### The ionisation energy, electron affinity and band gap of films that contain oxygen

In this section we turn to 9 films that contain oxygen, whose ionisation energy, electron affinity and band gap were calculated with PBEsol+U using SIESTA 5.4.2 and are set out in the table below. It should be said that the structures were not relaxed in these calculations but had been relaxed beforehand with PBEsol.

| crystal | crystal structure | film | ionisation energy (eV) | electron affinity (eV) | band gap (eV) |
|---|---|---|---|---|---|
| Cu2O(111) | Pn-3m | 9.8 Å | 5.127 | 4.302 | 0.82 |
| ScInCu2O4(010) | C2/m | 4.9 Å | 4.501 | 3.644 | 0.86 |
| Cs2CuAuO2(010) | C2/m | 11.6 Å | 2.347 | 0.997 | 1.35 |
| AlCuO2(100) | Pna2_1 | 10.4 Å | 5.670 | 4.175 | 1.50 |
| TiSiO4(100) | Cmmm | 12.5 Å | 7.686 | 6.085 | 1.60 |
| Li2MnO2(0001) | P-3m1 | 5.2 Å | 2.524 | 0.796 | 1.73 |
| TiO2(010) | Pbca | 13.8 Å | 7.600 | 5.022 | 2.58 |
| TiGe2O6(001) | C2 | 17.3 Å | 8.041 | 4.160 | 3.88 |
| HfTiO4(100) | Pmn2_1 | 7.8 Å | 7.293 | 3.125 | 4.17 |

Of the crystals listed, TiSiO4(100) has the largest electron affinity, 6.085 eV, and Li2MnO2(0001) the smallest, at 0.796 eV. The electron affinity broadly follows the ionisation energy, so that crystals whose ionisation energy is higher tend to have an electron affinity that is larger too.

The tendency does not hold everywhere. Compared with Cu2O(111), TiGe2O6(001) has the higher ionisation energy (8.041 eV against 5.127 eV) but an electron affinity that is smaller, 4.160 eV against 4.302 eV. Grouping the crystals shows a mean electron affinity of 4.598 eV for the 4 that contain titanium, set against 2.783 eV for all the others.